For 10 gallium vacancies, outward shift of the neighbours and density of states near the Fermi level were calculated with r2SCAN using VASP 6.6.1. The results are listed below.

```json
[
  {"crystal": "GaRu", "crystal structure": "CsCl type", "defect": "Ga vacancy, cell of 31 atoms", "mean outward shift of neighbours (Å)": 0.003, "DOS within 0.4 eV of the Fermi level (states/eV per atom)": 0.9},
  {"crystal": "GaMo2C", "crystal structure": "P6_3/mmc", "defect": "Ga vacancy, cell of 31 atoms", "mean outward shift of neighbours (Å)": 0.002, "DOS within 0.4 eV of the Fermi level (states/eV per atom)": 0.5},
  {"crystal": "YGa2", "crystal structure": "P6/mmm", "defect": "Ga vacancy, cell of 23 atoms", "mean outward shift of neighbours (Å)": -0.210, "DOS within 0.4 eV of the Fermi level (states/eV per atom)": 0.5},
  {"crystal": "GaSnTe2", "crystal structure": "P4/mmm", "defect": "Ga vacancy, cell of 31 atoms", "mean outward shift of neighbours (Å)": 0.155, "DOS within 0.4 eV of the Fermi level (states/eV per atom)": 0.4},
  {"crystal": "SrGa2", "crystal structure": "P6/mmm", "defect": "Ga vacancy, cell of 23 atoms", "mean outward shift of neighbours (Å)": 0.082, "DOS within 0.4 eV of the Fermi level (states/eV per atom)": 0.4},
  {"crystal": "GaInTe2", "crystal structure": "R-3m", "defect": "Ga vacancy, cell of 27 atoms", "mean outward shift of neighbours (Å)": 0.008, "DOS within 0.4 eV of the Fermi level (states/eV per atom)": 0.4},
  {"crystal": "Ga7Pd3", "crystal structure": "Im-3m", "defect": "Ga vacancy (4-fold site), cell of 39 atoms", "mean outward shift of neighbours (Å)": 0.070, "DOS within 0.4 eV of the Fermi level (states/eV per atom)": 0.3},
  {"crystal": "Al2Ga2SbN3", "crystal structure": "Pm", "defect": "Ga vacancy (next to 1 N), cell of 31 atoms", "mean outward shift of neighbours (Å)": 0.069, "DOS within 0.4 eV of the Fermi level (states/eV per atom)": 0.2},
  {"crystal": "Ga2AsN", "crystal structure": "P3m1", "defect": "Ga vacancy (3-fold site), cell of 35 atoms", "mean outward shift of neighbours (Å)": 0.494, "DOS within 0.4 eV of the Fermi level (states/eV per atom)": 0.1},
  {"crystal": "SrGa2H2", "crystal structure": "P-3m1", "defect": "Ga vacancy, cell of 39 atoms", "mean outward shift of neighbours (Å)": 0.431, "DOS within 0.4 eV of the Fermi level (states/eV per atom)": 0.1}
]
```

The Ga vacancy in Ga2AsN has the largest outward shift of the neighbours, 0.494 Å, and the Ga vacancy in YGa2 the smallest, -0.210 Å. The table shows a tendency for outward shift of the neighbours to be smaller where density of states near the Fermi level is higher. The Ga vacancy in GaSnTe2 and the Ga vacancy in Al2Ga2SbN3 run against this tendency. The Ga vacancy in GaSnTe2 has the higher density of states near the Fermi level, 0.4 states/eV per atom against 0.2 states/eV per atom, yet its outward shift of the neighbours is larger: 0.155 Å against 0.069 Å.